Band gap and lattice parameter a of crystals of space group I-42d

In this exercise we look at 7 crystals of space group I-42d. Their band gap and lattice parameter a were calculated with HSEsol, using VASP, and are listed in the table.

```
crystal  band gap (eV)  a (Å)
ZnSnAs2            0.8  5.813
GaAuS2             1.0  5.579
ZnGeAs2            1.1  5.637
CdSnP2             1.2  5.874
GaCuSe2            1.4  5.574
GaCuS2             2.2  5.292
LiGaS2             4.3  5.532
```

A larger lattice parameter a mostly goes with a smaller band gap in this table. The tendency does not hold for CdSnP2 and GaAuS2: CdSnP2 has the larger lattice parameter a, 5.874 Å against 5.579 Å, but a larger band gap, 1.2 eV against 1.0 eV. For the band gap, the extremes are LiGaS2 at 4.3 eV and ZnSnAs2 at 0.8 eV. Averaged over the 3 crystals that contain sulfur, the band gap is 2.5 eV, compared with 1.1 eV for the rest.